## Calculated effective hole mass, elastic constant C12, elastic constant C13 and Poisson's ratio of crystals of space group P-6m2

We report the calculated effective hole mass, elastic constant C12, elastic constant C13 and Poisson's ratio of 9 crystals of space group P-6m2. All values come from PBE+D3(BJ) runs in the unnamed code.

```
crystal   hole mass (mₑ)  C12 (GPa)  C13 (GPa)  Poisson's ratio
In2SeS              0.17         22         13             0.28
WMoO4               0.50        174          9             0.27
Al2SeS              0.52         27         10             0.25
WMoS4               0.68         54         10             0.20
WMo3S8              0.72         55         11             0.20
WMoSe2S2            0.75         45         12             0.20
MoSeS               0.79         47         12             0.20
WSeS                0.80         44         12             0.19
WMoSe4              0.88         39         13             0.20
```

WMoSe4 has the largest effective hole mass in the table at 0.88 mₑ, while In2SeS has the smallest at 0.17 mₑ. A larger effective hole mass mostly goes with a lower Poisson's ratio. Compared with WSeS, WMoSe4 has a larger effective hole mass, 0.88 mₑ against 0.80 mₑ, and nevertheless a higher Poisson's ratio, 0.20 against 0.19. Crystals that contain tungsten, 6 in number, average 0.72 mₑ in effective hole mass, while the rest average 0.49 mₑ. Along the series WMoO4 0.50 mₑ, WMoS4 0.68 mₑ, WMoSe4 0.88 mₑ, where one element moves down its group, the effective hole mass rises at each step.